This table gives computed minimum direct gap, formation energy and volume per atom for 6 crystals of three elements. The calculations used optB88-vdW as implemented in CP2K 2026.2. The mean atomic mass is not a computed result. It follows directly from the chemical formula.

```
crystal             minimum direct gap (eV)  formation energy (eV/atom)  mean atomic mass (u)  volume per atom (Å³)
PtSnS4 (C2/m)                         1.247                      −0.550                    74                  21.5
MoSeS (R3m)                           1.509                      −0.848                    69                  19.9
Li2GeS3 (Cc)                          2.243                      −1.073                    30                  20.5
TiSeS (I2_12_12_1)                    1.398                      −1.088                    53                  26.5
Y2CdS4 (spinel)                       1.111                      −1.945                    60                  25.6
HfNCl (Pmmn)                          2.323                      −2.191                    76                  18.9
```

Among these crystals, the minimum direct gap is largest for HfNCl (2.323 eV). It is smallest for Y2CdS4 (1.111 eV). A larger volume per atom usually goes with a smaller minimum direct gap in this set. Compare Li2GeS3 with MoSeS. The volume per atom is larger for Li2GeS3 (20.5 Å³ against 19.9 Å³). The minimum direct gap is larger for Li2GeS3 (2.243 eV against 1.509 eV).